## Crystals with the cubic Laves structure and their density, minimum optical phonon frequency and lattice parameter a

Listed below are 17 crystals with the cubic Laves structure together with their density, minimum optical phonon frequency and lattice parameter a. These values were obtained from calculations with PET-OMat-S performed in UPET 0.3.1.

```
crystal	density (g/cm³)	min. optical phonon at Γ (cm⁻¹)	a (Å)
HfV2	9.53	61.3	7.31
BeCu2	6.26	-104.5	6.61
ScAl2	3.01	164.6	7.59
ThFe2	11.40	106.2	7.37
Cu2Ag	9.32	64.5	6.95
Zn2Pb	8.82	41.4	7.99
SrIr2	13.46	-29.3	7.75
ZrCo2	8.46	111.4	6.90
NbCo2	9.23	27.3	6.72
Ti2Ta	8.81	-97.3	7.47
Cu2Au	12.98	40.0	6.92
SrRh2	8.34	66.5	7.76
MgCu2	5.83	100.8	7.01
In2Pb	8.18	-32.4	8.92
LuCo2	11.09	107.8	7.05
ZrCd2	8.07	23.2	8.04
Li2Pb	5.74	53.4	8.00
```

For these crystals, the lattice parameter a was not a useful guide to the density, as the two showed no clear relation. The density was highest for SrIr2, at 13.46 g/cm³, and lowest for ScAl2, at 3.01 g/cm³. For Cu2Au and MgCu2, the lattice parameter a nearly coincided (6.92 Å against 7.01 Å), but the density did not (12.98 g/cm³ against 5.83 g/cm³). As was conventional, the table reported imaginary phonon frequencies as negative values. A structure with such a frequency was not stable in the form in which it was computed.